**Net spin moment per atom and mean nearest-neighbour distance for a set of crystals that contain rhenium**

We calculate the net spin moment per atom and mean nearest-neighbour distance of 9 crystals that contain rhenium. We use r2SCAN and run the calculations in VASP. The table below shows the results.

```
crystal    structure  net moment per atom (μB)  mean nearest-neighbour distance (Å)
K2ReI6         Fm-3m                     0.333                               3.0212
Co2ReGe      Heusler                     1.230                               2.5435
Sr2MgReO6       I4/m                     0.100                               2.0784
Th2FeReB8       Amm2                     0.212                               2.0193
Cs2ReCl6       Fm-3m                     0.333                               2.6614
K2ReBr6        Fm-3m                     0.333                               2.7813
CrReO4         P-43m                     0.833                               1.8151
Sr2NiReO6       I4/m                     0.300                               2.0724
Ba2ZnReO6      Fm-3m                     0.100                               2.1417
```

Compare the net spin moment per atom with the mean nearest-neighbour distance. No clear trend links them in this set.